### Table of maximum atomic spin moment, band gap on the k-point mesh and formation energy for crystals of three elements

For 7 crystals of three elements, the maximum atomic spin moment, band gap on the k-point mesh and formation energy were calculated with PBE+U, using VASP, and are collected in the following table. Gaps under 0.1 eV are given as zero.

```
crystal               max. spin moment of an atom (μB)  gap on the k-point mesh (eV)  formation energy (eV/atom)
Eu3Al3Ga2 (P6_3/mmc)                               6.8                          0.00                       -0.41
Gd2Ga8Fe (P4/mmm)                                  6.9                          0.00                       -0.42
InFeO2 (Fddd)                                      3.7                          0.00                       -1.26
MnS2O6 (P2_1/c)                                    4.6                          0.58                       -1.68
NaCr3O6 (Cc)                                       2.9                          0.88                       -2.10
Ca5V3O12 (P-1)                                     1.0                          1.11                       -2.94
GdVO3 (P2_1/c)                                     6.8                          1.88                       -3.24
```

A tendency can be seen for the formation energy to be lower where the band gap on the k-point mesh is larger.